This entry collects Young's modulus, transverse speed of sound and Poisson's ratio of 10 crystals of four elements. We calculated everything with PET-OMat-S+D3(BJ), using UPET 0.3.1.

```
crystal      structure  Young's modulus (GPa)  transverse speed of sound (km/s)  Poisson's ratio
Li2ZrWO6            R3                  191.8                             3.620            0.239
Sc3GaIn2N6          C2                  280.8                             4.230            0.255
Al4GaSb4As          Cm                   78.0                             2.631            0.270
Al7Sb3As3P          P1                   90.7                             3.037            0.272
AlInSbAs            Pm                   66.3                             2.286            0.292
In4Sb2AsP        P-42m                   57.9                             2.022            0.305
CsSrI2Cl            Pm                   14.9                             1.230            0.339
Mg2Cd2HgSe5         C2                   39.0                             1.653            0.367
Mg2Hg2SeS3        Fmm2                   40.4                             1.676            0.377
Sr2P2CCl2         C2/m                   21.4                             1.637            0.393
```

Sc3GaIn2N6 comes out with the highest transverse speed of sound, 4.230 km/s. The lowest transverse speed of sound belongs to CsSrI2Cl, at 1.230 km/s. If you sort the table by transverse speed of sound, the Young's modulus column ends up sorted as well, without a single exception.